Maximum zone-centre phonon frequency without LO shift and mean nearest-neighbour distance of selected crystals that contain germanium

For 9 crystals that contain germanium I calculated maximum zone-centre phonon frequency without LO shift and mean nearest-neighbour distance with PET-OMat-S. The runs were done in UPET 0.3.1, and the results are in the table.

```
crystal      structure  max. phonon at Γ, no LO shift (cm⁻¹)  mean nearest-neighbour distance (Å)
MnPd2Ge        Heusler                                   191                               2.6962
Ge4PbTe3Se2       I4mm                                   200                               2.7752
Ta2ZnGe           Pmmm                                   226                               2.8520
Na2Zn3GeAs4       C222                                   234                               2.7179
NiAuGe2         Pmn2_1                                   246                               2.4978
ScNbGe4           I422                                   318                               2.7608
ZrSiGe4Sn2          Pm                                   339                               2.5718
Pt4Si3Ge          P2_1                                   394                               2.4209
GeSn2N4          I-42d                                   746                               1.9276
```

The highest maximum zone-centre phonon frequency without LO shift in the table belongs to GeSn2N4 (746 cm⁻¹), the lowest to MnPd2Ge (191 cm⁻¹). Sorting by maximum zone-centre phonon frequency without LO shift roughly reverses the order by mean nearest-neighbour distance, with a higher maximum zone-centre phonon frequency without LO shift usually meaning a smaller mean nearest-neighbour distance. Ta2ZnGe and MnPd2Ge do not fit the tendency. The maximum zone-centre phonon frequency without LO shift of Ta2ZnGe is higher (226 cm⁻¹ against 191 cm⁻¹), while its mean nearest-neighbour distance is larger (2.8520 Å against 2.6962 Å).